**Mean nearest-neighbour distance, shear modulus and longitudinal speed of sound of crystals that contain aluminium**

Below are the mean nearest-neighbour distance, shear modulus and longitudinal speed of sound of 16 crystals that contain aluminium. They come from SevenNet-l3i5 calculations in SevenNet 0.13.0. The mean atomic mass is not a calculated result. It follows from the formula.

| crystal | structure | mean nearest-neighbour distance (Å) | shear modulus (GPa) | longitudinal speed of sound (km/s) | mean atomic mass (u) |
|---|---|---|---|---|---|
| Al2Ni9Ge | P4/mmm | 2.5134 | 74.46 | 6.05 | 55 |
| Al3GaTe3Se | Immm | 2.7792 | 29.88 | 3.97 | 77 |
| Al2NiRu | P4/mmm | 2.5647 | 41.29 | 5.79 | 53 |
| Al6CoCu2Ag | P3m1 | 2.4526 | 34.07 | 5.55 | 46 |
| Ta5Al2C3 | R-3m | 2.3255 | 77.25 | 4.99 | 99 |
| AlGa2As2P | Cm | 2.4113 | 32.96 | 5.11 | 58 |
| La3Al2GaO9 | P-3m1 | 2.0656 | 106.59 | 7.04 | 46 |
| LaAlSe3 | cubic perovskite | 2.6700 | 38.31 | 4.78 | 81 |
| Al7Co4Ag3 | P3m1 | 2.5318 | 33.60 | 5.29 | 53 |
| Al2SbAs | P-4m2 | 2.5716 | 22.73 | 4.82 | 63 |
| ScAlGaInO6 | Cm | 1.8805 | 62.97 | 6.81 | 35 |
| CsAlSiO4 | Pnc2 | 1.8436 | 29.89 | 5.24 | 36 |
| Al2Ga2AsP3 | Fmm2 | 2.3874 | 37.66 | 6.02 | 45 |
| AlGa4N5 | R-3m | 2.1085 | 102.12 | 7.36 | 38 |
| Al5CoCu | Cm | 2.5116 | 39.00 | 6.18 | 37 |
| Sc4AlGaN6 | Cm | 1.9882 | 57.83 | 7.51 | 30 |

The longitudinal speed of sound ranges from 3.97 km/s for Al3GaTe3Se to 7.51 km/s for Sc4AlGaN6. Crystals with a higher mean atomic mass tend to have a lower longitudinal speed of sound. Compare Al2Ni9Ge with CsAlSiO4. The mean atomic mass of Al2Ni9Ge is higher, at 55 u against 36 u. But its longitudinal speed of sound is higher, at 6.05 km/s against 5.24 km/s.